The table lists the density of states near the Fermi level, net spin moment per atom, degree of spin polarisation near the Fermi level and mean nearest-neighbour distance of 8 crystals of space group Cmmm, calculated with PBE in VASP 6.6.1.

| crystal | DOS within 0.2 eV of the Fermi level (states/eV per atom) | net moment per atom (μB) | degree of spin polarisation (%) | mean nearest-neighbour distance (Å) |
|---|---|---|---|---|
| MnZnH4 | 0.27 | 0.48 | 26.9 | 1.756 |
| IrSnO4 | 0.45 | 0.09 | 7.0 | 2.025 |
| MgFeF4 | 0.58 | 0.67 | 100.0 | 2.022 |
| CrCoF4 | 0.64 | 0.17 | 100.0 | 2.015 |
| MnCrS4 | 0.65 | 0.83 | 58.7 | 2.305 |
| Mn2Ni2N | 0.73 | 1.24 | 25.6 | 1.932 |
| CoNi2Cu | 1.27 | 0.68 | 72.7 | 2.498 |
| Co3Ru | 1.57 | 1.18 | 28.4 | 2.541 |

Co3Ru has the largest mean nearest-neighbour distance in the table (2.541 Å), and MnZnH4 has the smallest (1.756 Å). Mean nearest-neighbour distance and density of states near the Fermi level mostly rise together here. IrSnO4 runs against this: its mean nearest-neighbour distance is larger than that of Mn2Ni2N (2.025 Å against 1.932 Å), but its density of states near the Fermi level is lower (0.45 states/eV per atom against 0.73 states/eV per atom).